# Calculated bulk modulus, Debye temperature, elastic constant C11 and longitudinal speed of sound of crystals of four elements

The following table collects bulk modulus, Debye temperature, elastic constant C11 and longitudinal speed of sound for 13 crystals of four elements. These are calculated values, obtained with PET-OMat-S using UPET 0.3.1.

| crystal | structure | bulk modulus (GPa) | elastic Debye temperature (K) | C11 (GPa) | longitudinal speed of sound (km/s) |
|---|---|---|---|---|---|
| YMgAuPb | F-43m | 66.43 | 159.33 | 90.1 | 3.128 |
| BaHfAl4Au4 | P4mm | 81.09 | 179.82 | 117.4 | 3.345 |
| K4BeAsP | R3m | 16.39 | 211.58 | 29.9 | 3.784 |
| Be3Cd3TeS5 | P3m1 | 57.20 | 248.22 | 71.3 | 4.370 |
| Mg4TeSeS2 | P3m1 | 44.57 | 259.10 | 67.1 | 4.758 |
| AlIn6As2N5 | R3m | 87.86 | 269.57 | 118.7 | 4.534 |
| Al2Ga3BiAs4 | R3m | 54.96 | 274.91 | 101.0 | 4.344 |
| ZrHfAl2Pd2 | P-62m | 130.60 | 304.82 | 198.1 | 4.813 |
| Zr2VMn4W | R-3m | 172.87 | 366.34 | 255.7 | 5.303 |
| HfWMo2N2 | P4mm | 275.58 | 465.78 | 428.3 | 5.986 |
| NbCrMo2C2 | P3m1 | 235.13 | 536.91 | 423.1 | 6.904 |
| LiNbTeO6 | R3 | 112.31 | 608.81 | 216.3 | 6.796 |
| Li12CrMoN8 | P-4m2 | 83.38 | 780.08 | 185.4 | 8.051 |

There is a tendency in the table for the bulk modulus to be higher where the elastic constant C11 is higher. An exception is Al2Ga3BiAs4. Its elastic constant C11 (101.0 GPa) is higher than that of YMgAuPb (90.1 GPa), while its bulk modulus (54.96 GPa) is lower than that of YMgAuPb (66.43 GPa). The elastic constant C11 of HfWMo2N2, 428.3 GPa, is the highest in the table, while that of K4BeAsP, 29.9 GPa, is the lowest. Calculations of this kind do not tell us whether all of these crystals can actually be made, and some of them exist only on paper.